**Calculated maximum zone-centre phonon frequency without LO shift and lattice parameter c of crystals of space group I4/mmm that contain aluminium**

The table below holds the maximum zone-centre phonon frequency without LO shift and lattice parameter c of 8 crystals of space group I4/mmm that contain aluminium, obtained from AM05 calculations performed in SIESTA.

| crystal | max. phonon at Γ, no LO shift (cm⁻¹) | c (Å) |
|---|---|---|
| AlAu2 | 218.51 | 8.8363 |
| AlCd2 | 245.29 | 8.4863 |
| CaAl2 | 274.27 | 11.6721 |
| BaAl4 | 351.31 | 11.2253 |
| AlRh2 | 355.50 | 9.8375 |
| AlPt2 | 358.35 | 10.7529 |
| NbAl3 | 374.37 | 8.5427 |
| SrAl4 | 383.06 | 11.2041 |

The maximum zone-centre phonon frequency without LO shift varies without a discernible dependence on the lattice parameter c. Among these crystals, the maximum zone-centre phonon frequency without LO shift of SrAl4 is highest, at 383.06 cm⁻¹. That of AlAu2 is lowest, at 218.51 cm⁻¹.